### Films with (10-10) faces: band gap, ionisation energy and electron affinity

Using GPAW 26.7.0 with PBE, we calculated the band gap, ionisation energy and electron affinity of 13 films with (10-10) faces. The table summarises these values. The crystal structures used here had been relaxed beforehand with PBEsol.

| crystal | crystal structure | film | band gap (eV) | ionisation energy (eV) | electron affinity (eV) |
|---|---|---|---|---|---|
| InSb(10-10) | wurtzite | 8.0 Å | 0.8 | 4.44 | 3.674 |
| GaSb(10-10) | – | 8 Å, Sb at the surface | 0.5 | 4.53 | 3.996 |
| InAs(10-10) | wurtzite | 18.7 Å | 0.3 | 4.81 | 4.472 |
| GaAs(10-10) | – | 10 Å, As at the surface | 1.1 | 4.85 | 3.759 |
| Zn3Te2O(10-10) | – | 11 Å, O at the surface | 0.7 | 5.00 | 4.327 |
| Ga3As2P(10-10) | – | 10 Å, P at the surface | 1.2 | 5.18 | 3.956 |
| Sc2GaN3(10-10) | P-3m1 | 5.4 Å | 2.0 | 5.21 | 3.199 |
| CdTe(10-10) | wurtzite | 7.9 Å | 1.5 | 5.26 | 3.746 |
| ZnSe(10-10) | wurtzite | 3.5 Å | 2.6 | 5.61 | 3.038 |
| AlN(10-10) | wurtzite | 13.5 Å | 2.8 | 5.65 | 2.892 |
| GaN(10-10) | wurtzite | 11.0 Å | 1.7 | 5.71 | 4.004 |
| BN(10-10) | wurtzite | 13.2 Å | 3.8 | 6.44 | 2.595 |
| WTeO6(10-10) | R-3 | 5.9 Å | 1.8 | 8.34 | 6.549 |

Crystals with a higher ionisation energy mostly have a larger band gap as well, although this is a tendency rather than a strict rule. Compare WTeO6(10-10) with AlN(10-10). Although the ionisation energy of WTeO6(10-10) (8.34 eV) is higher than that of AlN(10-10) (5.65 eV), the band gap of WTeO6(10-10) (1.8 eV) is smaller than that of AlN(10-10) (2.8 eV). Likewise, InAs(10-10) and InSb(10-10) do not follow the tendency. With 4.81 eV, the ionisation energy of InAs(10-10) is higher than the 4.44 eV of InSb(10-10), but its band gap of 0.3 eV is smaller than the 0.8 eV found for InSb(10-10). For the band gap, the two extremes are BN(10-10), at 3.8 eV, and InAs(10-10), at 0.3 eV. The 4 crystals that contain nitrogen have a mean band gap of 2.6 eV, while the others have a mean of 1.2 eV.